Calculations with r2SCAN, run in the unnamed code, supply the density of states near the Fermi level, change in volume per atom, substitution energy and distance to the site's neighbours of the 13 chromium-doped crystals in the table.

```
crystal,crystal structure,defect,DOS within 0.4 eV of the Fermi level (states/eV per atom),change in volume (%),substitution energy (eV),mean distance to neighbours (Å)
Rh2WO6,P4_2/mnm,"Cr-doped, cell of 36 atoms",0.25,-1.486,1.58,1.94
HfTi2VO8,Cmm2,"Cr-doped, cell of 24 atoms",0.05,0.865,2.90,1.98
WMo2C3,P-6m2,"Cr-doped, cell of 24 atoms",0.21,-1.553,0.95,2.15
NbN,WC type,"Cr-doped, cell of 36 atoms",0.11,-1.319,2.27,2.18
Ti2MoSi2,P4/mbm,"Cr-doped, cell of 30 atoms",0.47,-0.767,0.92,2.51
Fe2Co3Ge,P-3m1,"Cr-doped, cell of 36 atoms",0.27,-0.037,0.30,2.53
V15Ru,Pm-3m,"Cr-doped, cell of 32 atoms",1.37,-0.515,0.20,2.54
Cu,fcc,"Cr-doped, cell of 27 atoms",0.29,1.344,0.68,2.56
W3Mo2,I4/mmm,"Cr-doped, cell of 25 atoms",0.50,-0.933,0.61,2.70
TiNb2Mo3,P4/mmm,"Cr-doped, cell of 24 atoms",0.98,-1.569,0.84,2.71
MnPd,CsCl type,"Cr-doped, cell of 32 atoms",0.48,0.032,0.83,2.71
Al5Mo,R-3c,"Cr-doped, cell of 48 atoms",0.24,-0.616,1.24,2.74
Pt2WMo,Pmm2,"Cr-doped, cell of 32 atoms",0.60,-0.676,0.67,2.75
```

Of all entries, Cr-doped V15Ru shows the highest density of states near the Fermi level (1.37 states/eV per atom), while Cr-doped HfTi2VO8 shows the lowest (0.05 states/eV per atom). On the whole, the substitution energy falls as the density of states near the Fermi level rises: where the density of states near the Fermi level is higher, the substitution energy is mostly lower. Cr-doped TiNb2Mo3 and Cr-doped Fe2Co3Ge run against this trend: Cr-doped TiNb2Mo3 has the higher density of states near the Fermi level (0.98 states/eV per atom against 0.27 states/eV per atom), yet its substitution energy is higher, 0.84 eV against 0.30 eV.